## A look at the maximum atomic spin moment and maximum gap near the Fermi level of point defects in crystals that contain chlorine

Here are 7 point defects in crystals that contain chlorine, each with its maximum atomic spin moment and maximum gap near the Fermi level. None of these numbers is measured. They come from LDA calculations that I ran in SIESTA. The geometries were relaxed beforehand, using PBEsol.

\begin{tabular}{lrrrr}
\hline
crystal & crystal structure & defect & max. spin moment of an atom (μB) & max. gap near the Fermi level (eV) \\
\hline
CsCl & CsCl type & Se-doped, cell of 32 atoms & 0.8 & 4.0 \\
KCl & rock salt & O-doped, cell of 32 atoms & 1.0 & 3.9 \\
RbK2Cl3 & I4/mmm & S-doped, cell of 30 atoms & 0.9 & 3.7 \\
Rb4HCl3 & P4/mmm & Se-doped, cell of 32 atoms & 0.5 & 3.0 \\
Rb2ICl & P4/mmm & Te-doped, cell of 32 atoms & 0.7 & 2.5 \\
PbCl2 & Pnma & Au-doped, cell of 24 atoms & 0.4 & 2.1 \\
Cs2ReCl6 & Fm-3m & Se-doped, cell of 36 atoms & 2.1 & 0.4 \\
\hline
\end{tabular}

Se-doped Cs2ReCl6 has the largest maximum atomic spin moment here (2.1 μB), while Au-doped PbCl2 sits at the other end with 0.4 μB. I looked for a link between the maximum gap near the Fermi level and the maximum atomic spin moment in these crystals and did not find a clear one.